# Summary of shear modulus, longitudinal speed of sound, maximum zone-centre phonon frequency without LO shift and transverse speed of sound in crystals of space group Cm

Below are 9 crystals of space group Cm with their shear modulus, longitudinal speed of sound, maximum zone-centre phonon frequency without LO shift and transverse speed of sound, all computed at the GFN1-xTB level using tblite.

| crystal | shear modulus (GPa) | longitudinal speed of sound (km/s) | max. phonon at Γ, no LO shift (cm⁻¹) | transverse speed of sound (km/s) |
|---|---|---|---|---|
| Ga6SbAs5 | 28 | 4.3 | 234.01 | 2.4 |
| Al2Ga2SbAs3 | 24 | 4.4 | 325.87 | 2.3 |
| Ga3SbAs2P2 | 31 | 4.5 | 327.70 | 2.5 |
| SiGe4Sn5 | 23 | 4.2 | 347.12 | 2.1 |
| Al4As3P | 30 | 5.6 | 392.95 | 2.9 |
| Al2GaIn2P5 | 33 | 5.6 | 397.28 | 3.0 |
| Al5GaAs5P | 30 | 5.2 | 400.50 | 2.8 |
| Al5GaAs3P3 | 33 | 5.8 | 410.45 | 3.2 |
| ScGa4InN6 | 36 | 5.1 | 562.71 | 2.5 |

On the whole, entries whose maximum zone-centre phonon frequency without LO shift is higher also show a higher shear modulus. Compare SiGe4Sn5 and Ga6SbAs5: SiGe4Sn5 has the higher maximum zone-centre phonon frequency without LO shift, 347.12 cm⁻¹ against 234.01 cm⁻¹, yet its shear modulus of 23 GPa is lower than the 28 GPa found for Ga6SbAs5. Al2Ga2SbAs3 and Ga3SbAs2P2 have nearly the same maximum zone-centre phonon frequency without LO shift (325.87 cm⁻¹ and 327.70 cm⁻¹) but clearly different shear moduli (24 GPa and 31 GPa). The 3 crystals that contain antimony have a mean maximum zone-centre phonon frequency without LO shift of 295.86 cm⁻¹, the others 418.50 cm⁻¹.